For 14 crystals that contain tellurium, the table gives Poisson's ratio and transverse speed of sound as calculated with PBE+D3 in SIESTA.

```
crystal	Poisson's ratio	transverse speed of sound (km/s)
MgTe (rock salt)	0.2198	2.777
Ga2CdTe4 (I-4)	0.2661	1.682
LiGaTe2 (I-42d)	0.3058	1.845
Na2Ag2TeSe (P4mm)	0.3092	1.739
Zn4TeSe3 (P-43m)	0.3300	2.084
ZnCu2GeTe4 (I-42m)	0.3423	1.932
ZnHg2Te3 (Imm2)	0.3556	1.415
Mg4TeSe3 (P-43m)	0.3568	2.055
MgTe (zinc blende)	0.3572	1.729
CdTe (zinc blende)	0.3614	1.334
Cd2HgTe3 (P3m1)	0.3697	1.299
HgCdTe2 (P-4m2)	0.3711	1.449
CdTe (wurtzite)	0.3874	1.279
Cd4TeSe3 (P-43m)	0.4091	1.287
```

Crystals with a higher transverse speed of sound mostly have a lower Poisson's ratio, though not without exceptions. Compare Mg4TeSe3 with Ga2CdTe4: Mg4TeSe3 has the higher transverse speed of sound, 2.055 km/s against 1.682 km/s, and still its Poisson's ratio (0.3568) is higher than that of Ga2CdTe4 (0.2661). With 0.4091, Cd4TeSe3 has the highest Poisson's ratio in the table, while MgTe (rock salt) has the lowest, 0.2198.